Here the calculated formation energy, density and mean nearest-neighbour distance are shown for 12 crystals of space group P2_1/m that contain nickel. The values come from PET-OMat-S calculations carried out in UPET. No calculation is involved in the mean atomic mass, which is obtained from the formula.

| crystal | mean atomic mass (u) | formation energy (eV/atom) | density (g/cm³) | mean nearest-neighbour distance (Å) |
|---|---|---|---|---|
| Co3NiSi2 | 49 | -0.47 | 7.54 | 2.310 |
| NiIrSiGe | 88 | -0.45 | 10.21 | 2.378 |
| Ti2Ni2SiGe | 52 | -0.74 | 6.39 | 2.420 |
| NiPtGe2 | 100 | -0.38 | 10.80 | 2.424 |
| Ti2NiRuSi2 | 52 | -0.81 | 6.21 | 2.437 |
| HfNiSiGe | 84 | -0.40 | 8.46 | 2.444 |
| Al3CoNi2 | 43 | -0.63 | 5.98 | 2.474 |
| Al2Ni | 38 | -0.32 | 4.59 | 2.486 |
| TaVNi6 | 73 | -0.29 | 10.32 | 2.493 |
| Ni6MoSn | 71 | -0.13 | 9.52 | 2.515 |
| TiNi | 53 | -0.40 | 6.44 | 2.544 |
| NiPdSn2 | 101 | -0.35 | 9.00 | 2.611 |

Across most of the table, the crystals with a higher density are also the ones with a higher mean atomic mass. NiPdSn2 and TaVNi6 are one counterexample. The density of TaVNi6 (10.32 g/cm³) is higher than that of NiPdSn2 (9.00 g/cm³), but the mean atomic mass of TaVNi6 (73 u) is lower than that of NiPdSn2 (101 u). Density depends on the mean atomic mass and the volume per atom, and for NiPdSn2 the second of these decides the outcome. Each atom occupies 18.56 Å³, compared with 11.74 Å³ in TaVNi6, which makes NiPdSn2 the less dense crystal despite its heavier atoms. The density ranges from 4.59 g/cm³ for Al2Ni to 10.80 g/cm³ for NiPtGe2.